A comparison of volume per atom and band gap in crystals that contain oxygen

For this report, 9 crystals that contain oxygen were studied. Their volume per atom and band gap, as calculated with r2SCAN in the unnamed code, are shown in the table.

```json
[
  {"crystal": "HfSi3O8 (C2/m)", "volume per atom (Å³)": 8.88, "band gap (eV)": 4.12},
  {"crystal": "ZrSnPb2O6 (P4mm)", "volume per atom (Å³)": 14.16, "band gap (eV)": 2.83},
  {"crystal": "In2WO6 (P4_2/mnm)", "volume per atom (Å³)": 12.33, "band gap (eV)": 2.04},
  {"crystal": "In2Sn2O7 (Fd-3m)", "volume per atom (Å³)": 12.18, "band gap (eV)": 1.08},
  {"crystal": "CaNiO2 (Cmcm)", "volume per atom (Å³)": 12.36, "band gap (eV)": 0.75},
  {"crystal": "IrW3O8 (Immm)", "volume per atom (Å³)": 11.12, "band gap (eV)": 0.00},
  {"crystal": "TiPbTeO2 (I4mm)", "volume per atom (Å³)": 17.81, "band gap (eV)": 0.00},
  {"crystal": "WSiO4 (Cmmm)", "volume per atom (Å³)": 9.33, "band gap (eV)": 0.00},
  {"crystal": "Zr4C3O (R-3m)", "volume per atom (Å³)": 12.92, "band gap (eV)": 0.00}
]
```

Knowing the band gap of a crystal here does not say much about its volume per atom.